**Table of band gaps for crystals of four elements**

We ran PBE calculations in GPAW on 9 crystals of four elements, and the table shows the resulting band gaps. The crystal structures used here had been relaxed beforehand with PBEsol. Note on the columns: the mean atomic mass follows from the formula alone and does not depend on the calculations.

```
crystal,mean atomic mass (u),band gap (eV)
Ca2HfSnO6 (Fm-3m),47.3,3.8
ScZr2TlO6 (Amm2),52.8,3.3
Ba3TiAl2O8 (Cm),45.8,2.3
TiAg4Se2S2 (P-42_1m),77.9,1.2
AlInAg2Se4 (I-4),84.2,0.5
TaCrMo2N4 (P-6m2),60.1,0.0
Ni3PdSi3Ge (Pm),54.9,0.0
Cs2HgBiF6 (Fm-3m),78.9,0.0
PtIrSiGe (Pmn2_1),122.0,0.0
```

The 3 crystals that contain oxygen have a mean band gap of 3.1 eV, while the others average 0.3 eV. There is a general tendency for the mean atomic mass to be lower in crystals whose band gap is larger, with some exceptions. One exception to this is AlInAg2Se4, which has a larger band gap than TaCrMo2N4 (0.5 eV against 0.0 eV), yet its mean atomic mass of 84.2 u is higher than the 60.1 u of TaCrMo2N4.